Each row gives the calculated defect formation energy and maximum shift of a host atom for one of 9 copper interstitials. The calculations used PET-OMat-S, run in UPET.

| crystal | crystal structure | defect | defect formation energy (eV) | max. shift of a host atom (Å) |
|---|---|---|---|---|
| MgSe | rock salt | Cu interstitial, cell of 55 atoms | 1.5 | 0.253 |
| NaInSe2 | R-3m | Cu interstitial, cell of 29 atoms | 0.8 | 0.751 |
| Al5InP6 | C222 | Cu interstitial, cell of 25 atoms | 1.3 | 0.070 |
| Ga2InN3 | Cm | Cu interstitial, cell of 25 atoms | 3.8 | 0.124 |
| MgZn3O4 | P-43m | Cu interstitial, cell of 33 atoms | 3.2 | 0.851 |
| ZrHfO4 | P-4m2 | Cu interstitial, cell of 25 atoms | 5.0 | 0.094 |
| Al3Cu2 | P-3m1 | Cu interstitial, cell of 46 atoms | 0.4 | 0.094 |
| TaNbO5 | Pmm2 | Cu interstitial, cell of 29 atoms | 1.5 | 0.337 |
| InP | zinc blende | Cu interstitial, cell of 33 atoms | 1.1 | 0.073 |

At the two ends of the range in maximum shift of a host atom stand the Cu interstitial in MgZn3O4, with 0.851 Å, and the Cu interstitial in Al5InP6, with 0.070 Å. No clear relation between maximum shift of a host atom and defect formation energy is apparent in this table. Defect energies are given for neutral defects, with atoms exchanged with the pure elements.